For 16 crystals of space group P4/mmm, the formation energy, net spin moment per atom and mean nearest-neighbour distance listed here come from calculations with PBE, carried out in VASP.

| crystal | formation energy (eV/atom) | net moment per atom (μB) | mean nearest-neighbour distance (Å) |
|---|---|---|---|
| Ca2TiCrO6 | -2.7323 | 0.2 | 2.06 |
| Mn6GaCdC2 | -0.0725 | 1.1 | 2.10 |
| La2VMnO6 | -2.7399 | 0.5 | 2.10 |
| Sr2NbFeO6 | -2.5412 | 0.4 | 2.12 |
| SrRuNO2 | -1.1963 | 0.1 | 2.12 |
| Sr3Fe2CuO6 | -1.8700 | 0.6 | 2.13 |
| SrCoTeO2 | -0.6486 | 0.0 | 2.37 |
| CoNi6Pt | -0.0280 | 0.7 | 2.49 |
| MnFe2Co9 | 0.0395 | 1.8 | 2.50 |
| Mn3Ni8Pt | -0.1516 | 1.2 | 2.53 |
| Mn2Ni9Pt | -0.0927 | 1.1 | 2.53 |
| Fe9NiPt2 | -0.0379 | 2.2 | 2.53 |
| FeNi7Pt6 | -0.0386 | 0.3 | 2.56 |
| Mn2ZnPt | -0.1643 | 0.0 | 2.66 |
| MnCuHg2 | 0.2547 | 1.0 | 2.83 |
| MnHg3 | 0.2721 | 0.0 | 3.08 |

- In most cases, the crystals with the higher formation energy are also the ones with the larger mean nearest-neighbour distance.
- CoNi6Pt and Mn2ZnPt go against the tendency: CoNi6Pt has the higher formation energy of the two (-0.0280 eV/atom against -0.1643 eV/atom), while its mean nearest-neighbour distance is smaller (2.49 Å against 2.66 Å).
- Likewise, the formation energy of Mn6GaCdC2 is higher than that of SrCoTeO2, -0.0725 eV/atom against -0.6486 eV/atom, and still its mean nearest-neighbour distance is smaller, with 2.10 Å for Mn6GaCdC2 compared with 2.37 Å for SrCoTeO2.